We calculated the electron mean free path at 300 K, elastic constant C12, transverse speed of sound and Poisson's ratio of 9 crystals with the rock-salt structure with r2SCAN in the unnamed plane-wave code. The table gives the values.

\begin{tabular}{lrrrr}
\hline
crystal & electron mean free path at 300 K (nm) & C12 (GPa) & transverse speed of sound (km/s) & Poisson's ratio \\
\hline
ZrC & 21 & 109.30 & 5.1 & 0.20 \\
ScAs & 31 & 35.50 & 3.6 & 0.23 \\
LaS & 6 & 26.16 & 2.8 & 0.28 \\
ScSb & 31 & 25.75 & 2.7 & 0.26 \\
SnP & 10 & 40.23 & 2.6 & 0.29 \\
LuS & 4 & 26.54 & 2.4 & 0.30 \\
LaSe & 5 & 20.34 & 2.3 & 0.30 \\
SnAs & 10 & 32.85 & 2.3 & 0.28 \\
SnSb & 10 & 20.08 & 2.1 & 0.27 \\
\hline
\end{tabular}

Across the table, the Poisson's ratio was generally lower for crystals whose electron mean free path at 300 K was longer. Comparing ScSb with ZrC went against the tendency: the electron mean free path at 300 K of ScSb was longer (31 nm against 21 nm), yet its Poisson's ratio was higher (0.26 against 0.20).